Using VASP with PBE, I calculated the minimum optical phonon frequency, maximum zone-centre phonon frequency without LO shift and formation energy of 17 crystals of three elements, and these are the values.

| crystal | min. optical phonon at Γ (cm⁻¹) | max. phonon at Γ, no LO shift (cm⁻¹) | formation energy (eV/atom) |
|---|---|---|---|
| Hf4CN3 (C2/m) | 116.96 | 619.12 | -1.615 |
| NbNiSi (P4_2/mmc) | 62.76 | 314.49 | -0.097 |
| TiHgPt2 (Heusler) | 68.16 | 148.90 | -0.405 |
| SrTiO3 (Imma) | -132.60 | 790.03 | -3.162 |
| MnCdTe2 (P3m1) | 32.09 | 176.00 | -0.269 |
| NbVP2 (Imm2) | 192.04 | 389.48 | -0.910 |
| In3SbP2 (Imm2) | 48.51 | 301.37 | -0.167 |
| ZnHgSb (P4/nmm) | 16.51 | 172.00 | 0.053 |
| YSc4N5 (I4/m) | 180.88 | 553.72 | -1.839 |
| MgCO3 (R-3c) | 202.76 | 1415.79 | -2.073 |
| WMoO6 (Cmm2) | 25.75 | 992.38 | -2.070 |
| Na2NiO2 (Immm) | 129.45 | 572.92 | -1.201 |
| Al4Ni3Rh (Im-3m) | 110.09 | 362.07 | -0.735 |
| ZnSnAs2 (P-4m2) | 57.91 | 222.30 | -0.184 |
| AlGaCo2 (P4/mmm) | 184.15 | 351.29 | -0.439 |
| V6NiCu (Pm-3) | 146.78 | 319.70 | -0.053 |
| Cu2AsF (P-4m2) | 28.78 | 266.60 | -0.427 |

As a tendency, the crystals whose maximum zone-centre phonon frequency without LO shift is higher have a lower formation energy. An exception to this tendency: V6NiCu has a maximum zone-centre phonon frequency without LO shift of 319.70 cm⁻¹, above the 148.90 cm⁻¹ of TiHgPt2, but its formation energy (-0.053 eV/atom) is higher than that of TiHgPt2 (-0.405 eV/atom). NbNiSi and MnCdTe2 are a further exception: NbNiSi has the higher maximum zone-centre phonon frequency without LO shift (314.49 cm⁻¹ against 176.00 cm⁻¹), yet its formation energy is higher than that of MnCdTe2 (-0.097 eV/atom against -0.269 eV/atom). Averaged over the 4 crystals that contain oxygen, the formation energy is -2.127 eV/atom, against -0.545 eV/atom for the rest. ZnHgSb has the highest formation energy in the table (0.053 eV/atom), and SrTiO3 has the lowest formation energy (-3.162 eV/atom). Where the table gives a negative phonon frequency, the frequency is in fact imaginary, which tells me the structure is not stable in this form.